This section collects electron affinity, minimum direct gap and ionisation energy for 9 films that contain arsenic. The values are results of LDA calculations carried out with CP2K 2026.2. Before these calculations, all structures were relaxed with PBE.

| crystal | crystal structure | film | electron affinity (eV) | minimum direct gap (eV) | ionisation energy (eV) |
|---|---|---|---|---|---|
| In5Sb2As2P(11-20) | R3m | 6.7 Å | 4.557 | 0.60 | 5.02 |
| Ga2In3As4P(100) | Imm2 | 8.4 Å | 4.221 | 0.79 | 5.01 |
| AlGa2As3(11-20) | P3m1 | 8.1 Å | 4.089 | 1.25 | 5.17 |
| Ga2In3As5(100) | I-4m2 | 4.3 Å | 4.118 | 1.03 | 5.15 |
| In5AsP4(100) | I-4m2 | 8.5 Å | 4.312 | 0.97 | 5.28 |
| GaInAs2(010) | Cm | 8.4 Å | 4.167 | 0.85 | 5.02 |
| Al2AsP(11-20) | P3m1 | 11.9 Å | 4.020 | 1.66 | 5.59 |
| GaAlAs2(100) | C2 | 14.2 Å | 4.304 | 0.87 | 5.17 |
| Al2Ga2SbAs3(11-20) | R3m | 4.2 Å | 3.801 | 1.73 | 5.43 |

At the upper end of the electron affinity column stands In5Sb2As2P(11-20) with 4.557 eV. At the lower end stands Al2Ga2SbAs3(11-20) with 3.801 eV. When the crystals are compared pairwise, the one with the larger minimum direct gap mostly has the smaller electron affinity. An exception is found in In5AsP4(100) and Ga2In3As4P(100). The minimum direct gap is 0.97 eV for In5AsP4(100) and 0.79 eV for Ga2In3As4P(100), so In5AsP4(100) has the larger minimum direct gap, while its electron affinity, 4.312 eV, is larger than that of Ga2In3As4P(100), 4.221 eV.